We calculated the entropy at 298 K, heat capacity at 300 K, elastic constant C11 and mean nearest-neighbour distance of 12 crystals that contain rubidium with PET-OMAD-S, running the calculations in UPET. The table gathers the results.

```json
[
  {"crystal": "RbMgF3", "structure": "cubic perovskite", "entropy at 298 K (J/(K·mol of atoms))": 26, "isobaric heat capacity at 300 K (J/(K·mol of atoms))": 22.57, "C11 (GPa)": 124.8, "mean nearest-neighbour distance (Å)": 2.1986},
  {"crystal": "RbZnF3", "structure": "cubic perovskite", "entropy at 298 K (J/(K·mol of atoms))": 30, "isobaric heat capacity at 300 K (J/(K·mol of atoms))": 23.44, "C11 (GPa)": 127.4, "mean nearest-neighbour distance (Å)": 2.2240},
  {"crystal": "Rb2HgO2", "structure": "I4/mmm", "entropy at 298 K (J/(K·mol of atoms))": 40, "isobaric heat capacity at 300 K (J/(K·mol of atoms))": 23.48, "C11 (GPa)": 35.4, "mean nearest-neighbour distance (Å)": 2.2759},
  {"crystal": "RbLiSe", "structure": "P4/nmm", "entropy at 298 K (J/(K·mol of atoms))": 38, "isobaric heat capacity at 300 K (J/(K·mol of atoms))": 24.18, "C11 (GPa)": 46.5, "mean nearest-neighbour distance (Å)": 2.8980},
  {"crystal": "RbLuS2", "structure": "R-3m", "entropy at 298 K (J/(K·mol of atoms))": 38, "isobaric heat capacity at 300 K (J/(K·mol of atoms))": 24.41, "C11 (GPa)": 68.3, "mean nearest-neighbour distance (Å)": 2.8410},
  {"crystal": "RbScSe2", "structure": "R-3m", "entropy at 298 K (J/(K·mol of atoms))": 39, "isobaric heat capacity at 300 K (J/(K·mol of atoms))": 24.58, "C11 (GPa)": 75.3, "mean nearest-neighbour distance (Å)": 2.8767},
  {"crystal": "RbLaS2", "structure": "R-3m", "entropy at 298 K (J/(K·mol of atoms))": 40, "isobaric heat capacity at 300 K (J/(K·mol of atoms))": 24.79, "C11 (GPa)": 63.1, "mean nearest-neighbour distance (Å)": 3.0129},
  {"crystal": "Rb2Se", "structure": "antifluorite", "entropy at 298 K (J/(K·mol of atoms))": 53, "isobaric heat capacity at 300 K (J/(K·mol of atoms))": 25.18, "C11 (GPa)": 23.2, "mean nearest-neighbour distance (Å)": 3.4430},
  {"crystal": "RbF", "structure": "rock salt", "entropy at 298 K (J/(K·mol of atoms))": 41, "isobaric heat capacity at 300 K (J/(K·mol of atoms))": 25.45, "C11 (GPa)": 58.9, "mean nearest-neighbour distance (Å)": 2.8061},
  {"crystal": "Rb2S", "structure": "antifluorite", "entropy at 298 K (J/(K·mol of atoms))": 48, "isobaric heat capacity at 300 K (J/(K·mol of atoms))": 25.53, "C11 (GPa)": 31.7, "mean nearest-neighbour distance (Å)": 3.3225},
  {"crystal": "RbCl", "structure": "rock salt", "entropy at 298 K (J/(K·mol of atoms))": 48, "isobaric heat capacity at 300 K (J/(K·mol of atoms))": 25.80, "C11 (GPa)": 37.9, "mean nearest-neighbour distance (Å)": 3.2715},
  {"crystal": "Rb2Te", "structure": "antifluorite", "entropy at 298 K (J/(K·mol of atoms))": 56, "isobaric heat capacity at 300 K (J/(K·mol of atoms))": 25.97, "C11 (GPa)": 21.1, "mean nearest-neighbour distance (Å)": 3.6503}
]
```

As a rough rule, crystals with a higher entropy at 298 K tend to have a lower elastic constant C11. RbLaS2 and RbLiSe run against this tendency. RbLaS2 has the higher entropy at 298 K of the two (40 J/(K·mol of atoms) and 38 J/(K·mol of atoms)), while its elastic constant C11 is higher (63.1 GPa and 46.5 GPa).